### Calculated values of minimum direct gap, effective hole mass and effective electron mass for crystals of space group I-4 that contain nitrogen

For 16 crystals of space group I-4 that contain nitrogen I calculated the minimum direct gap, effective hole mass and effective electron mass with PBEsol, running the calculations in VASP 6.6.1. The results are in the table that follows.

| crystal | minimum direct gap (eV) | hole mass (mₑ) | electron mass (mₑ) |
|---|---|---|---|
| ZnCdC4S4N4 | 3.70 | 4.0 | 2.5 |
| Li3TlH8N4 | 1.68 | 2.8 | 1.3 |
| YGaIn2N4 | 1.25 | 2.6 | 0.2 |
| Li3InH8N4 | 1.22 | 2.4 | 1.2 |
| YAlIn2N4 | 1.59 | 2.2 | 0.3 |
| YScGa2N4 | 2.69 | 1.9 | 0.5 |
| YAlGa2N4 | 2.49 | 1.7 | 0.3 |
| ScZn2PN4 | 3.11 | 1.4 | 0.4 |
| Si5SnN8 | 3.42 | 1.3 | 0.4 |
| Si5PbN8 | 2.35 | 1.2 | 0.5 |
| Zn2AlPN4 | 3.47 | 1.1 | 0.3 |
| ZnBeGe2N4 | 2.40 | 0.5 | 0.3 |
| AlGa4N5 | 2.18 | 0.4 | 0.2 |
| Ga2CdGeN4 | 0.91 | 0.3 | 0.1 |
| Ga4InN5 | 1.15 | 0.3 | 0.1 |
| Ga4As2PN | 0.42 | 0.2 | 0.1 |

A larger effective hole mass usually goes with a larger effective electron mass here. YGaIn2N4 and Si5PbN8 go against this: with 2.6 mₑ against 1.2 mₑ, YGaIn2N4 has the larger effective hole mass, while its effective electron mass (0.2 mₑ) is smaller than that of Si5PbN8 (0.5 mₑ). The largest effective hole mass in the table belongs to ZnCdC4S4N4, at 4.0 mₑ, and the smallest to Ga4As2PN, at 0.2 mₑ.